Interlayer binding energy and band gap of sheets that contain iodine: calculated values

The interlayer binding energy and band gap of 7 sheets that contain iodine are given below. These values come from calculations with PBE+D3(BJ) in GPAW 26.7.0.

| crystal | form | binding energy of the two layers (J/m²) | band gap (eV) |
|---|---|---|---|
| PbI2 | parallel, I over I | 0.1189 | 2.425 |
| CdI2 | turned 180°, I over a deeper I | 0.2141 | 2.329 |
| Hf2IBrN2 | parallel, I over Br | 0.2484 | 0.641 |
| NiICl | turned 180°, Cl over I | 0.1999 | 0.000 |
| NbIN | turned 180°, I over N | 0.4909 | 0.000 |
| Al2GePbI2 | parallel, I over I | 0.1921 | 0.000 |
| Al2GeI2 | parallel, I over I | 0.1935 | 0.000 |

Look at the column for the interlayer binding energy. Its largest entry, 0.4909 J/m², is that of NbIN. Its smallest entry, 0.1189 J/m², is that of PbI2. Does the band gap follow the interlayer binding energy? For these crystals, no clear pattern emerges.